**Effective electron mass and maximum zone-centre phonon frequency without LO shift for crystals of space group P-4m2 that contain nitrogen**

The effective electron mass and maximum zone-centre phonon frequency without LO shift of 7 crystals of space group P-4m2 that contain nitrogen in this table come from LDA calculations in CP2K 2026.2.

| crystal | electron mass (mₑ) | max. phonon at Γ, no LO shift (cm⁻¹) |
|---|---|---|
| YScN2 | 0.717 | 596 |
| YInN2 | 0.222 | 576 |
| GaAlN2 | 0.280 | 706 |
| YGaN2 | 0.229 | 622 |
| InBN2 | 0.189 | 897 |
| ScInN2 | 0.280 | 602 |
| AlBN2 | 0.408 | 962 |

Between the effective electron mass and the maximum zone-centre phonon frequency without LO shift of these crystals no clear connection appears. Mean effective electron mass: 0.230 mₑ for the 3 crystals that contain indium, 0.408 mₑ for the rest.